Table of density and mean nearest-neighbour distance for crystals that contain nickel

The following table contains calculated density and mean nearest-neighbour distance for 7 crystals that contain nickel. The calculations were done with vdW-DF in SIESTA. The mean atomic mass in the table is not a result of the calculations but follows directly from the chemical formula.

```
crystal,structure,mean atomic mass (u),density (g/cm³),mean nearest-neighbour distance (Å)
CoNiO2,R-3m,37.41,6.1,1.877
Cs2NiF6,Fm-3m,48.72,4.1,2.142
Co2Ni2Si3Ge,Pm,49.02,6.2,2.331
TaAl3Ni2,P4/mmm,63.21,7.4,2.591
NbAl3Ni2,P4/mmm,48.54,5.7,2.592
Ti2NiCu3W2,I4mm,89.09,10.2,2.617
LaNiAg,P-6m2,101.82,7.2,2.843
```

I obtain the highest density for Ti2NiCu3W2, with 10.2 g/cm³, and the lowest for Cs2NiF6, with 4.1 g/cm³. Crystals with a higher mean atomic mass tend to have a higher density as well, although the trend is not without exceptions. This does not hold for Cs2NiF6 and CoNiO2. Although the mean atomic mass of Cs2NiF6 is higher (48.72 u compared with 37.41 u), its density of 4.1 g/cm³ is lower than the 6.1 g/cm³ of CoNiO2. Density is the mean atomic mass divided by the volume per atom. The volume per atom is 19.8 Å³ for Cs2NiF6 and 10.2 Å³ for CoNiO2, so Cs2NiF6 ends up less dense even though its atoms are heavier.